**Worked example: band gap and effective hole mass of crystals of four elements**

We look at 6 crystals of four elements. The table gives their band gap and effective hole mass. The values were calculated in CP2K 2026.2 with PBEsol. All structures were first relaxed. This was done with PBE.

```
crystal,band gap (eV),hole mass (mₑ)
LaLuTa2O8 (P2),4.0,3.936
KLuTi2O6 (Amm2),2.4,1.548
Li2GeSeS2 (Cc),1.8,1.285
ZnSn2PbO4 (I4mm),1.2,0.909
Zn4CdSeS4 (R3m),0.5,0.345
Cs2Pb2Br3Cl3 (P-4m2),1.7,0.166
```

The band gap ranges from 0.5 eV for Zn4CdSeS4 to 4.0 eV for LaLuTa2O8. Sort the crystals by effective hole mass. The band gap then mostly grows as well. So a larger effective hole mass tends to mean a larger band gap. ZnSn2PbO4 has a larger effective hole mass than Cs2Pb2Br3Cl3 (0.909 mₑ against 0.166 mₑ). Yet its band gap is smaller: 1.2 eV against 1.7 eV.